The table lists the mean nearest-neighbour distance and bulk modulus of 12 crystals of two elements, calculated with SevenNet-0+D3(BJ) in SevenNet 0.13.0. No calculation is involved in the mean atomic mass, which follows from the composition given by the formula.

```
crystal  structure  mean nearest-neighbour distance (Å)  mean atomic mass (u)  bulk modulus (GPa)
KBr      rock salt                                 3.28                 59.50               15.95
Bi2Te3         R3m                                 3.10                160.15               35.75
Sb2Te3        R-3m                                 3.03                125.26               43.32
BiBr3         C2/m                                 2.88                112.17               11.52
CdBr2         R-3m                                 2.80                 90.74               18.84
CdCl2    CdI2 type                                 2.66                 61.10               18.01
ZnSe        P6_3mc                                 2.45                 72.18               64.87
P2Se3       P2_1/c                                 2.31                 59.77               18.69
InN       wurtzite                                 2.17                 64.41              119.36
Sn3N4        I-43d                                 2.07                 58.88               77.60
GaN       wurtzite                                 1.95                 41.87              186.76
Ga2O3         R-3c                                 1.94                 37.49              211.97
```

Sorted by bulk modulus, the crystals fall roughly into the reverse order by mean nearest-neighbour distance. A higher bulk modulus usually comes with a smaller mean nearest-neighbour distance. The tendency does not hold for Bi2Te3 and CdCl2. The bulk modulus of Bi2Te3, 35.75 GPa, is higher than that of CdCl2, 18.01 GPa, but its mean nearest-neighbour distance, 3.10 Å, is larger than the 2.66 Å of CdCl2. Likewise, Sb2Te3 has a higher bulk modulus than P2Se3 (43.32 GPa versus 18.69 GPa), while the mean nearest-neighbour distance of Sb2Te3 is larger (3.03 Å versus 2.31 Å). Of the crystals in the table, 3 contain nitrogen. Their mean bulk modulus is 127.91 GPa, against 48.77 GPa for the remaining crystals.